# Crystals of space group P4/mmm that contain oxygen: density of states near the Fermi level and formation energy

We calculate the density of states near the Fermi level and formation energy of 13 crystals of space group P4/mmm that contain oxygen with PBEsol, using VASP 6.6.1, and collect the results in the table below. The mean atomic mass follows from the formula alone and is not a result of the calculations.

| crystal | DOS within 0.2 eV of the Fermi level (states/eV per atom) | mean atomic mass (u) | formation energy (eV/atom) |
|---|---|---|---|
| Ba2CrNiO6 | 0.644 | 48.13 | −2.0079 |
| ZnCoPb2O4 | 0.490 | 75.34 | −0.9067 |
| BaMoSO2 | 0.449 | 59.47 | −1.8665 |
| BaVSO2 | 0.406 | 50.47 | −2.0402 |
| TiTaGe2O6 | 0.320 | 47.01 | −2.0346 |
| Sr2VBiO6 | 0.269 | 53.12 | −2.2372 |
| Ba2ZrVO6 | 0.251 | 51.28 | −3.0930 |
| SrCaNb2O6 | 0.239 | 40.95 | −2.9194 |
| La2VAlO6 | 0.214 | 45.17 | −3.2224 |
| CuHgPb2O4 | 0.106 | 92.82 | −0.7592 |
| Zn3SnO4 | 0.099 | 47.36 | −1.1132 |
| Ba2CuHgO4 | 0.089 | 75.35 | −1.6832 |
| Sr2VInO6 | 0.077 | 43.70 | −2.4400 |

Crystals with a higher formation energy tend to have a higher mean atomic mass as well, although the trend is not strict. Compared with Ba2ZrVO6, TiTaGe2O6 has a higher formation energy (−2.0346 eV/atom against −3.0930 eV/atom) but a lower mean atomic mass (47.01 u against 51.28 u), contrary to the trend.

Zn3SnO4 and Sr2VBiO6 form a further counterexample. Although Zn3SnO4 has the higher formation energy (−1.1132 eV/atom versus −2.2372 eV/atom), it has a lower mean atomic mass, with 47.36 u against 53.12 u for Sr2VBiO6. Of all crystals listed, CuHgPb2O4 shows the highest formation energy, at −0.7592 eV/atom, while La2VAlO6 shows the lowest, at −3.2224 eV/atom. The results do not reveal which of these crystals can be produced. Several of them remain purely theoretical.